**Crystals that contain arsenic and their calculated mean nearest-neighbour distance, density and minimum optical phonon frequency**

The table below lists the mean nearest-neighbour distance, density and minimum optical phonon frequency of 15 crystals that contain arsenic, all calculated with PBEsol in Quantum ESPRESSO 7.5.

| crystal | structure | mean nearest-neighbour distance (Å) | density (g/cm³) | min. optical phonon at Γ (cm⁻¹) |
|---|---|---|---|---|
| MgSiAsP | I2_12_12_1 | 2.356 | 2.99 | 90 |
| NaAs3 | R-3m | 2.447 | 3.11 | -87 |
| Ca2MgAsN | P4/mmm | 2.416 | 3.41 | 57 |
| Al3SbAsP | Cm | 2.435 | 3.58 | 74 |
| Na3AsSe4 | I-43m | 2.590 | 3.93 | 54 |
| CdSiAsP | I2_12_12_1 | 2.362 | 4.59 | 52 |
| GaBAsP | R3m | 2.090 | 4.61 | 97 |
| Ga2AsP | P3m1 | 2.383 | 4.77 | 63 |
| LiAsSe2 | C2/m | 2.494 | 4.86 | 68 |
| Ge3As4 | I-43d | 2.477 | 5.56 | 40 |
| CaCd2As2 | P-3m1 | 2.762 | 5.85 | 63 |
| GaIn3As3N | Pmm2 | 2.413 | 5.87 | 28 |
| SbAsO4 | I4_1/a | 1.822 | 5.98 | -44 |
| SrHgAsBr | Pmm2 | 2.809 | 6.31 | 43 |
| NiAs2 | Pnnm | 2.333 | 7.19 | 119 |

The minimum optical phonon frequency ranges from -87 cm⁻¹ for NaAs3 up to 119 cm⁻¹ for NiAs2. No evident connection between the minimum optical phonon frequency and the mean nearest-neighbour distance emerges from these data. In the phonon table, negative frequencies stand for imaginary modes, and their presence means that the structure is not stable in the form given here.